### Crystals of three elements compared by formation energy, mean nearest-neighbour distance and maximum zone-centre phonon frequency without LO shift

For 8 crystals of three elements, the formation energy, mean nearest-neighbour distance and maximum zone-centre phonon frequency without LO shift listed here come from calculations with MACE-MPA-0, carried out in MACE 0.3.16. The mean atomic mass does not come from the calculations at all but simply from the composition in the formula.

| crystal | structure | formation energy (eV/atom) | mean nearest-neighbour distance (Å) | max. phonon at Γ, no LO shift (cm⁻¹) | mean atomic mass (u) |
|---|---|---|---|---|---|
| In2CO3 | P6_3/mcm | −1.10 | 1.83 | 1182 | 48.3 |
| HfSnO4 | P-4m2 | −2.65 | 2.06 | 669 | 60.2 |
| MgHg5O6 | Cm | −0.71 | 2.19 | 481 | 93.6 |
| ZnCuO2 | P-4m2 | −1.01 | 1.99 | 460 | 40.2 |
| AlCuPt | P3m1 | −0.36 | 2.55 | 335 | 95.2 |
| TiNb3Co8 | P-4m2 | −0.19 | 2.51 | 331 | 66.5 |
| BaAl2Ga2 | Imm2 | −0.35 | 2.84 | 276 | 66.1 |
| Fe2NiRu | P4/mmm | 0.12 | 2.50 | 208 | 67.9 |

Of all the crystals listed, Fe2NiRu has the highest formation energy, namely 0.12 eV/atom, and HfSnO4 the lowest, namely −2.65 eV/atom. The formation energy and the maximum zone-centre phonon frequency without LO shift tend to pull in opposite directions: where the formation energy is higher, the maximum zone-centre phonon frequency without LO shift is usually lower. In2CO3 and HfSnO4 go against the tendency: In2CO3 has the higher formation energy of the two (−1.10 eV/atom against −2.65 eV/atom), while its maximum zone-centre phonon frequency without LO shift is higher (1182 cm⁻¹ against 669 cm⁻¹). A mean formation energy of −1.37 eV/atom for the 4 crystals that contain oxygen stands against −0.20 eV/atom for all the others.